Here we have 12 point defects in crystals that contain zinc. For each one, the change in volume per atom and distance to the site's neighbours were calculated with PBE in SIESTA.

| crystal | crystal structure | defect | change in volume (%) | mean distance to neighbours (Å) |
|---|---|---|---|---|
| ZnCuO2 | P3m1 | 25% Y | 6.42 | 2.150 |
| LaZn2AlAs | P4/nmm | 25% Cd | 4.04 | 2.691 |
| MgZn4Se2S3 | R3m | 16.7% Cl | 3.61 | 2.734 |
| LiZnN | half-Heusler | Mg-doped, cell of 48 atoms | 2.63 | 2.134 |
| ZnCuS2 | P-4m2 | 12.5% In | 1.63 | 2.502 |
| MgZn3O4 | Pmm2 | 12.5% N | 0.98 | 2.015 |
| ZnCd3Se4 | P-43m | Au-doped, cell of 32 atoms | 0.85 | 2.628 |
| ZnCd3Se2S2 | Pm | 8.33% In, +1.2% biaxial strain in the (001) plane | 0.84 | 2.694 |
| Mg6ZnO7 | R-3m | 4.76% N | 0.76 | 2.175 |
| MgZnSe2 | P6_3mc | 25% Cu | −0.99 | 2.470 |
| ZnTe | I-4m2 | 25% Cl, +1.2% biaxial strain in the (001) plane | −1.00 | 2.616 |
| MgZn2 | P6_3/mmc | 25% Li | −1.18 | 3.047 |

In the table, MgZn2 with 25% Li has the largest distance to the site's neighbours. That value is 3.047 Å. At the other end sits MgZn3O4 with 12.5% N, with 2.015 Å. For these crystals, the distance to the site's neighbours and the change in volume per atom show no clear link. ZnCuO2 with 25% Y and Mg-doped LiZnN almost match in distance to the site's neighbours: 2.150 Å against 2.134 Å. In change in volume per atom they differ clearly: 6.42 % against 2.63 %.